**Table of mean nearest-neighbour distance, ionisation energy and electron affinity for films with (010) faces that contain oxygen**

The table lists the mean nearest-neighbour distance, ionisation energy and electron affinity of 6 films with (010) faces that contain oxygen, calculated with PBEsol in GPAW 26.7.0.

```
crystal	crystal structure	film	mean nearest-neighbour distance (Å)	ionisation energy (eV)	electron affinity (eV)
HfSiO4(010)	Cmmm	13.0 Å	1.8546	7.25	5.692
TiSiO4(010)	Cmmm	9.5 Å	1.8261	7.38	6.801
MgZnO2(010)	Pmc2_1	16.8 Å	1.9449	5.20	3.551
Al2O3(010)	Pbcn	9.6 Å	1.8461	6.43	3.893
MgZn3O4(010)	Amm2	7.8 Å	1.8839	5.94	5.875
CdPbO2(010)	P2_1/m	8.0 Å	2.1176	5.20	3.120
```

A larger mean nearest-neighbour distance mostly goes with a lower ionisation energy in this table. Compare HfSiO4(010) with Al2O3(010). The mean nearest-neighbour distance of HfSiO4(010) is larger (1.8546 Å against 1.8461 Å), while its ionisation energy is higher (7.25 eV against 6.43 eV). For the mean nearest-neighbour distance, the extremes are CdPbO2(010) at 2.1176 Å and TiSiO4(010) at 1.8261 Å.